The table lists the density of states near the Fermi level and defect formation energy of 6 point defects in crystals that contain palladium, calculated with r2SCAN+rVV10 in the unnamed code.

| crystal | crystal structure | defect | DOS within 0.4 eV of the Fermi level (states/eV per atom) | defect formation energy (eV) |
|---|---|---|---|---|
| PdF5 | C2/c | H interstitial, cell of 37 atoms | 0.73 | -3.31 |
| NiPdGe | P4/nmm | Ge vacancy, cell of 23 atoms | 0.38 | 2.65 |
| CuPd2Sn | Pmmm | H interstitial, cell of 33 atoms | 0.42 | 0.03 |
| NbCuPd6 | P4/mmm | Nb vacancy, cell of 31 atoms | 0.88 | 3.69 |
| PdSe2 | Pa-3 | Se-on-Pd antisite, cell of 24 atoms | 0.52 | 1.50 |
| Pd3Pb2As | R-3m | Pb-on-Pd antisite, cell of 24 atoms | 0.36 | 1.63 |

Of the crystals listed, the Nb vacancy in NbCuPd6 has the highest defect formation energy (3.69 eV) and the H interstitial in PdF5 the lowest (-3.31 eV). The defect formation energy shows no obvious dependence on the density of states near the Fermi level across the table.

The energies listed are for neutral defects, and the atoms removed or added are exchanged with the pure elements.